The table brings together 13 crystals of space group P3m1 that contain germanium and their density and formation energy, every figure the result of a calculation with LDA, run in SIESTA.

```
crystal       density (g/cm³)  formation energy (eV/atom)
Ni2Pd5Si2Ge2             9.07                      -0.389
Ta3Ge2Sn3C4              8.62                       0.554
Ge2SnPb3C2               8.37                       0.902
Co5Ni2Si2Ge2             8.32                      -0.373
Zr3Ta3Ge2C4              8.29                       0.007
Ge3Sn2Pb4C3              8.06                       0.880
SiGe2Pb                  6.10                       0.250
SiGe7                    5.01                       0.011
AlGe2SbS5                4.27                      -0.621
Mg4SiGeO8                3.69                      -2.884
HfSi2GeO8                2.92                      -2.732
SiGe3O8                  2.60                      -1.846
Si3GeO8                  2.20                      -2.576
```

The formation energy and the density move together for most of these crystals, a higher formation energy generally coming with a higher density. The comparison of Ge3Sn2Pb4C3 with Ni2Pd5Si2Ge2 goes against the trend. With 0.880 eV/atom to -0.389 eV/atom, Ge3Sn2Pb4C3 has the higher formation energy, but with 8.06 g/cm³ to 9.07 g/cm³, its density is the lower of the two. Of all the crystals here, Ni2Pd5Si2Ge2 has the highest density, at 9.07 g/cm³, and Si3GeO8 the lowest density, at 2.20 g/cm³. A mean density of 2.85 g/cm³ for the 4 crystals that contain oxygen compares with 7.35 g/cm³ for all the others. Volumes calculated with LDA tend to be a little smaller than measured values, which makes the densities a little too high.